The table lists the Poisson's ratio, transverse speed of sound, longitudinal speed of sound and bulk modulus of 19 crystals of space group P3m1. All values were calculated with PET-OMat-S in UPET 0.3.1.

| crystal | Poisson's ratio | transverse speed of sound (km/s) | longitudinal speed of sound (km/s) | bulk modulus (GPa) |
|---|---|---|---|---|
| Ga6Sb3As2P | 0.2456 | 2.5 | 4.298 | 51.5 |
| Al3SbAs2 | 0.2583 | 3.0 | 5.239 | 59.0 |
| Al4AsP3 | 0.2586 | 4.1 | 7.159 | 77.2 |
| ZrHfTi4N6 | 0.2592 | 4.5 | 7.872 | 254.5 |
| Ge4SnPb | 0.2637 | 2.1 | 3.628 | 44.0 |
| Si3Sn2C | 0.2668 | 3.1 | 5.432 | 73.8 |
| Al4In2As3P3 | 0.2767 | 3.0 | 5.423 | 65.5 |
| LiAlS2 | 0.2822 | 3.2 | 5.838 | 41.1 |
| In3Sb2P | 0.2876 | 2.0 | 3.638 | 41.3 |
| Al3NiIrRu | 0.2993 | 3.1 | 5.846 | 192.9 |
| MgCdSnS3 | 0.3008 | 2.5 | 4.751 | 63.9 |
| NiCuIr | 0.3035 | 2.6 | 4.979 | 212.0 |
| NbSnPbC | 0.3051 | 1.8 | 3.375 | 58.8 |
| AlWN2 | 0.3336 | 3.2 | 6.314 | 234.8 |
| Ta3Co2NiSi3 | 0.3383 | 2.5 | 5.151 | 174.7 |
| Mg2SeS | 0.3502 | 2.5 | 5.174 | 49.2 |
| TaMoN | 0.3577 | 2.5 | 5.319 | 247.0 |
| MnZn3Cd2O6 | 0.3664 | 2.4 | 5.150 | 106.4 |
| Lu3ScOs8 | 0.3763 | 1.9 | 4.240 | 219.5 |

- The transverse speed of sound of ZrHfTi4N6 is the highest in this set, at 4.5 km/s. At the other end, NbSnPbC has a transverse speed of sound of 1.8 km/s.
- The longitudinal speed of sound generally increases with the transverse speed of sound. This holds for most, though not necessarily all, of the crystals.
- Compare Ga6Sb3As2P with MnZn3Cd2O6. The transverse speed of sound is 2.5 km/s for Ga6Sb3As2P and 2.4 km/s for MnZn3Cd2O6. The longitudinal speed of sound, however, is 4.298 km/s for Ga6Sb3As2P and 5.150 km/s for MnZn3Cd2O6, so that of Ga6Sb3As2P is lower.